Densities of states near the Fermi level for a set of crystals that contain platinum

The table below lists the densities of states near the Fermi level of 14 crystals that contain platinum, calculated with PBEsol in FLEUR MaX-R8.1. Prior to these calculations, all structures had been relaxed using PBE. Unlike the other columns, the mean atomic mass is not obtained from the calculations but from the composition.

| crystal | structure | mean atomic mass (u) | DOS within 0.2 eV of the Fermi level (states/eV per atom) |
|---|---|---|---|
| PtRu4 | I4/mmm | 119.9 | 0.97 |
| Ni3PtSiGe3 | Pm | 77.1 | 0.34 |
| FeNi3PdPt3 | P-4m2 | 115.4 | 1.02 |
| Pt2Ge3 | P-3m1 | 121.6 | 0.49 |
| Al3Pt2 | P-3m1 | 94.2 | 0.18 |
| CoPtSi2 | Pmc2_1 | 77.5 | 0.24 |
| PtGe | Pnma | 133.9 | 0.27 |
| CoPtB2 | Pmn2_1 | 68.9 | 0.41 |
| Pt2Bi | P4/nmm | 199.7 | 0.51 |
| LaFePtSn2 | I-4m2 | 125.5 | 0.93 |
| FePt2 | I4/mmm | 148.7 | 0.72 |
| Pt2Sb | P4/nmm | 170.6 | 0.48 |
| V3Pt | Pm-3n | 87.0 | 1.40 |
| Fe4Pt | I4/mmm | 83.7 | 0.95 |

The density of states near the Fermi level ranges from 0.18 states/eV per atom for Al3Pt2 to 1.40 states/eV per atom for V3Pt. The table does not suggest any clear connection between the mean atomic mass and the density of states near the Fermi level. Of the crystals in the table, 4 contain iron. Their mean density of states near the Fermi level is 0.91 states/eV per atom, while that of the other crystals is 0.53 states/eV per atom.